Table of mean nearest-neighbour distance and surface energy for films that contain chlorine

This page lists the mean nearest-neighbour distance and surface energy of 11 films that contain chlorine. I calculated all values with PET-OMat-S in UPET.

```
crystal          crystal structure    film  mean nearest-neighbour distance (Å)  surface energy (J/m²)
Li3AgPCl(11-20)                R3m  14.2 Å                                 2.41                  -0.60
CsAgCl2(001)                  Cmcm  11.6 Å                                 2.81                   0.10
LaCl3(10-10)                P6_3/m  13.2 Å                                 2.93                   0.11
CsMgCl3(11-20)            P6_3/mmc  14.9 Å                                 2.71                   0.13
Cs2CdCl4(100)               I4/mmm  13.4 Å                                 2.89                   0.14
KCl(110)                 CsCl type  16.3 Å                                 3.29                   0.18
Li2ICl(11-20)                 R-3m   6.0 Å                                 2.58                   0.19
CsK3Cl4(11-20)                R-3m   6.9 Å                                 3.18                   0.22
CaCl2(010)                    Pnnm  16.2 Å                                 2.73                   0.24
Li4BrCl3(010)                 C2/m   9.1 Å                                 2.44                   0.28
Na5I2Cl3(100)                 C2/m   6.1 Å                                 2.69                   0.33
```

Mean nearest-neighbour distance does not follow surface energy in any obvious way in these data. The largest mean nearest-neighbour distance in the table belongs to KCl(110) (3.29 Å), the smallest to Li3AgPCl(11-20) (2.41 Å).